## Table of minimum direct gaps for crystals of space group Fm-3m

Calculations with LDA in Quantum ESPRESSO gave the minimum direct gaps of 10 crystals of space group Fm-3m. The table shows the results. Before these calculations, the structures were relaxed with a different method, r2SCAN. The mean atomic mass is set by the formula of each crystal. The calculations do not affect it.

| crystal | mean atomic mass (u) | minimum direct gap (eV) |
|---|---|---|
| CsTlCl3 | 88.73 | 1.50 |
| CaSn2PbO6 | 58.07 | 1.44 |
| Cs2ZrI6 | 124.27 | 1.70 |
| Mg2ZrPbO6 | 44.30 | 0.65 |
| Rb2SnBr6 | 85.45 | 1.06 |
| ZrTiPb2O6 | 64.95 | 2.43 |
| ZrSn2PbO6 | 63.18 | 1.78 |
| Rb2TiCl6 | 47.94 | 2.04 |
| Cs2SnCl6 | 66.36 | 2.47 |
| Cs2SnPbBr6 | 107.12 | 0.94 |

The minimum direct gap is largest for Cs2SnCl6, at 2.47 eV. It is smallest for Mg2ZrPbO6, at 0.65 eV. In this set, the minimum direct gap does not follow the mean atomic mass in any clear way. A mean minimum direct gap of 2.00 eV holds for the 3 crystals that contain chlorine. The other crystals have a mean minimum direct gap of 1.43 eV.